# Formation energy and mean nearest-neighbour distance for a set of crystals of three elements

The table below lists the calculated formation energy and mean nearest-neighbour distance of 12 crystals of three elements, obtained with PBEsol in VASP.

| crystal | structure | formation energy (eV/atom) | mean nearest-neighbour distance (Å) |
|---|---|---|---|
| Ca4SnAs | I4mm | -0.735 | 3.08 |
| Mg10GaAs | Amm2 | -0.057 | 2.98 |
| InAuPd2 | P4_2/mmc | -0.382 | 2.76 |
| InHgPt | P3m1 | -0.226 | 2.75 |
| In2AuSb3 | Imm2 | 0.047 | 2.71 |
| MgAu2P | Cmcm | -0.233 | 2.59 |
| Ta3V7Ge6 | P-62m | -0.421 | 2.51 |
| Lu4S5O | C2 | -2.222 | 2.44 |
| Hf3SiO4 | Imm2 | -2.189 | 2.20 |
| ScSiO | R-3m | -2.146 | 2.19 |
| ScInO2 | P6_3/mmc | -2.542 | 2.14 |
| WMoO5 | Cmmm | -1.921 | 1.86 |

At the top of the range stands In2AuSb3, with a formation energy of 0.047 eV/atom. At the bottom stands ScInO2, with -2.542 eV/atom. Formation energy and mean nearest-neighbour distance tend to move together here, a higher formation energy mostly coming with a larger mean nearest-neighbour distance. Compare In2AuSb3 with Ca4SnAs. With 0.047 eV/atom against -0.735 eV/atom, In2AuSb3 has the higher formation energy, and still its mean nearest-neighbour distance is smaller: 2.71 Å against 3.08 Å. Likewise, compare WMoO5 with Lu4S5O. The formation energy of WMoO5 is higher (-1.921 eV/atom versus -2.222 eV/atom), and still its mean nearest-neighbour distance of 1.86 Å is smaller than that of Lu4S5O, which is 2.44 Å.